This table holds the maximum zone-centre phonon frequency without LO shift and mean nearest-neighbour distance of 7 crystals of space group P3m1. The numbers come from PBE calculations run in VASP.

| crystal | max. phonon at Γ, no LO shift (cm⁻¹) | mean nearest-neighbour distance (Å) |
|---|---|---|
| YAl3N4 | 791.0 | 1.940 |
| AlCuO2 | 785.0 | 1.838 |
| AlSb2As3 | 385.1 | 2.603 |
| AlGaInAs3 | 348.4 | 2.518 |
| MgCd3Te2S2 | 337.2 | 2.633 |
| K2Sn2SbP | 259.6 | 3.013 |
| SiPb3 | 245.3 | 2.803 |

Crystals with a higher maximum zone-centre phonon frequency without LO shift tend to have a smaller mean nearest-neighbour distance. Take YAl3N4 and AlCuO2. The maximum zone-centre phonon frequency without LO shift of YAl3N4 is higher (791.0 cm⁻¹ vs. 785.0 cm⁻¹), but its mean nearest-neighbour distance is larger (1.940 Å vs. 1.838 Å). This goes against the trend. AlCuO2 has the smallest mean nearest-neighbour distance of all entries. K2Sn2SbP has the largest mean nearest-neighbour distance. Some of these crystals are known only on paper. These calculations do not tell us which ones can be made.